# Surface energy and ionisation energy in films that contain silver

The table below lists the surface energy and ionisation energy of 11 films that contain silver, all calculated with PBE in the unnamed plane-wave code.

```
crystal           crystal structure    film  surface energy (J/m²)  ionisation energy (eV)
LaAgSO(100)                  P4/nmm   4.1 Å                   0.62                    4.78
LaAgO2(11-20)              P6_3/mmc   7.7 Å                   0.63                    4.31
AlAgSe2(110)                  I-42d   8.5 Å                   0.31                    5.75
AgHF2(10-10)                   R-3m   6.7 Å                   0.21                    6.38
AgP2(001)                    P2_1/c  10.9 Å                   0.91                    5.10
CoAgO2(11-20)              P6_3/mmc   5.8 Å                   1.24                    4.49
CeZnAgAs2(11-20)               P3m1   6.5 Å                   0.71                    3.61
Ag2S(010)                      Cmcm  14.8 Å                   0.13                    5.45
AlAgTe2(11-20)                 R-3m   4.1 Å                   0.00                    5.57
Cs2YAgF6(110)                 Fm-3m   6.6 Å                   0.22                    6.01
Ag4GeCS6(010)                    Cm  11.8 Å                   0.05                    5.46
```

Crystals with a higher surface energy tend to have a lower ionisation energy, although the relation is not strict. A case that does not fit is that of AlAgSe2(110) and Ag2S(010). The surface energy is 0.31 J/m² for AlAgSe2(110) and 0.13 J/m² for Ag2S(010), and the ionisation energy is 5.75 eV and 5.45 eV, so the crystal with the higher surface energy here has the higher ionisation energy.